## Table: ionisation energy, minimum direct gap and electron affinity for films with (11-20) faces

Below are 14 films with (11-20) faces with their ionisation energy, minimum direct gap and electron affinity. The values were calculated with HSE06@PBE, using GPAW. The crystal structures had been relaxed with LDA before these calculations.

```
crystal,crystal structure,film,ionisation energy (eV),minimum direct gap (eV),electron affinity (eV)
InAlSb2(11-20),R3m,11.1 Å,4.945,1.3,3.92
Al2Ga2In2SbAs5(11-20),–,"8 Å, Sb at the surface",5.310,2.0,3.74
ZnCdSe2(11-20),P3m1,8.1 Å,6.401,2.8,3.64
Al2AsP(11-20),P3m1,9.8 Å,5.981,2.5,3.61
YAgSe2(11-20),P3m1,6.2 Å,5.564,2.4,3.37
MgCdTe2(11-20),P3m1,9.1 Å,6.063,2.9,3.17
Zn4SeS3(11-20),P3m1,9.5 Å,6.610,3.6,3.05
MgSnSeS(11-20),R3m,5.9 Å,5.224,2.6,2.94
NaSnP(11-20),P6_3mc,3.8 Å,4.128,1.3,2.90
MgSiO3(11-20),R-3,7.1 Å,7.989,5.4,2.57
NaYAsBr(11-20),R3m,4.1 Å,4.662,2.2,2.45
Y2Ga5In3N10(11-20),–,"8 Å, Y at the surface",4.416,2.3,2.12
SrHfN2(11-20),R-3m,8.2 Å,3.248,1.5,1.77
K2ICl(11-20),R-3m,4.5 Å,6.277,4.9,1.39
```

There is a tendency for the minimum direct gap to be larger in crystals whose ionisation energy is higher. Not every pair follows the tendency. InAlSb2(11-20) has a higher ionisation energy than Y2Ga5In3N10(11-20) (4.945 eV against 4.416 eV), yet its minimum direct gap of 1.3 eV is smaller than the 2.3 eV of Y2Ga5In3N10(11-20). The ionisation energy of ZnCdSe2(11-20) is 6.401 eV, that of K2ICl(11-20) 6.277 eV, almost equal. Their minimum direct gaps differ clearly, 2.8 eV against 4.9 eV.